## Calculated mean nearest-neighbour distance and formation energy of crystals of three elements

For 12 crystals of three elements, the table gives mean nearest-neighbour distance and formation energy as calculated with r2SCAN+D3(BJ) in VASP.

| crystal | mean nearest-neighbour distance (Å) | formation energy (eV/atom) |
|---|---|---|
| W2Te3Se (Pm) | 2.6729 | -0.207 |
| SnTeSe (P3m1) | 2.8245 | -0.262 |
| Bi4Te3Se3 (R3m) | 3.0121 | -0.364 |
| B2PN (Cm) | 1.6125 | -0.449 |
| AgGaS2 (R3m) | 2.4215 | -0.514 |
| TiPt3Se8 (C2/m) | 2.5204 | -0.615 |
| Ta3ReS8 (P-6m2) | 2.4441 | -1.054 |
| TaMo3S8 (Pmm2) | 2.4115 | -1.097 |
| Nb4TeS7 (P3m1) | 2.4938 | -1.143 |
| Zr2Te3Se (Pm) | 2.7931 | -1.176 |
| Mg3TeSe2 (Cmc2_1) | 2.5969 | -1.316 |
| ZrSeS (P2/m) | 2.6052 | -1.719 |

In this table, mean nearest-neighbour distance and formation energy show no clear relation. Bi4Te3Se3 has the largest mean nearest-neighbour distance, 3.0121 Å, and B2PN the smallest, 1.6125 Å. The mean nearest-neighbour distance hardly differs between SnTeSe (2.8245 Å) and Zr2Te3Se (2.7931 Å), while the formation energy does (-0.262 eV/atom against -1.176 eV/atom).